# Table of defect formation energy and maximum shift of a host atom for point defects in crystals that contain aluminium

PET-OMAD-S calculations in UPET give the defect formation energy and maximum shift of a host atom shown below for 9 point defects in crystals that contain aluminium.

```
crystal     crystal structure                                                                       defect  defect formation energy (eV)  max. shift of a host atom (Å)
AlGa2As3                 Imm2                                                 Ga vacancy, cell of 29 atoms                          3.27                            0.3
CaAl2Si2                P-3m1  Al-on-Ca antisite, +1% biaxial strain in the (0001) plane, cell of 30 atoms                          2.57                            0.2
TiNbAl6                  Cmmm                                          Al-on-Ti antisite, cell of 32 atoms                          2.32                            0.0
Al2Cu            antifluorite                                                 Al vacancy, cell of 47 atoms                          1.87                            0.0
AlGa3As2N2               Cmm2                                                  N vacancy, cell of 31 atoms                          1.75                            0.4
ZrAl3                  I4/mmm                                   Al vacancy (site 3 of 3), cell of 39 atoms                          1.56                            0.0
Al4Ga3P7                  R3m                            Ga-on-Al antisite (site 2 of 4), cell of 42 atoms                          0.34                            0.0
MgAlAu2              P6_3/mmc                                            Mg interstitial, cell of 33 atoms                          0.33                            0.7
Ti3AlN4                 P-43m                                          Ti-on-Al antisite, cell of 32 atoms                         -1.18                            0.1
```

Here the defect formation energy and the maximum shift of a host atom are not clearly related. Defect energies are for neutral defects, with atoms exchanged with the pure elements.